Crystals of space group Pm that contain chlorine compared by mean nearest-neighbour distance and effective electron mass

The table below lists the mean nearest-neighbour distance and effective electron mass of 10 crystals of space group Pm that contain chlorine, calculated with r2SCAN in VASP.

```
crystal,mean nearest-neighbour distance (Å),electron mass (mₑ)
Bi4Se4I3Cl,2.86,0.38
K2GeSnCl6,2.58,1.71
Rb4ZnHgCl8,2.64,0.90
CsRbGe2Cl6,2.55,1.38
La2C2BrN4Cl,1.87,2.06
Bi4Se4ICl3,2.83,0.41
Cs4ZnHgCl8,2.70,0.92
Cs2GeSnCl6,2.64,1.99
K4ZnHgCl8,2.60,0.89
Ca2Br3Cl,2.83,0.78
```

As a general tendency, a larger mean nearest-neighbour distance goes with a smaller effective electron mass in this table. One exception: Cs4ZnHgCl8 has the larger mean nearest-neighbour distance (2.70 Å against 2.60 Å for K4ZnHgCl8), yet its effective electron mass (0.92 mₑ) is larger than that of K4ZnHgCl8 (0.89 mₑ). At the top of the mean nearest-neighbour distance range sits Bi4Se4I3Cl with 2.86 Å. At the bottom is La2C2BrN4Cl with 1.87 Å. The series K4ZnHgCl8 2.60 Å, Rb4ZnHgCl8 2.64 Å, Cs4ZnHgCl8 2.70 Å replaces one element by the next one down its group, and mean nearest-neighbour distance grows at each step.